## Lattice parameter a, lattice parameter b and band gap in a set of crystals of space group Pmma that contain nitrogen

Here are 8 crystals of space group Pmma that contain nitrogen. For each one the table gives the lattice parameter a, lattice parameter b and band gap. These are calculated values, from rev-vdW-DF2 runs in VASP.

```
crystal  a (Å)   b (Å)  band gap (eV)
AlBN2     6.76  2.7553          2.347
GaBN2     6.74  2.7782          2.240
BSbN2     6.16  2.8250          0.000
InBN2     6.39  2.8445          0.298
ScBN2     4.82  2.8449          0.307
GaAlN2    7.17  3.1513          1.512
InAlN2    7.00  3.2803          0.655
AlPN2     5.68  3.3120          0.000
```

GaAlN2 has the largest lattice parameter a in the table, at 7.17 Å. ScBN2 has the smallest lattice parameter a, at 4.82 Å. Here band gap and lattice parameter a mostly rise together. A larger band gap usually comes with a larger lattice parameter a. Compare AlBN2 and GaAlN2. AlBN2 has the larger band gap, 2.347 eV against 1.512 eV. But its lattice parameter a, 6.76 Å, is smaller than the 7.17 Å of GaAlN2. Look at this series, where one element moves down a group: AlBN2 6.76 Å, GaBN2 6.74 Å, InBN2 6.39 Å. The lattice parameter a falls at every step.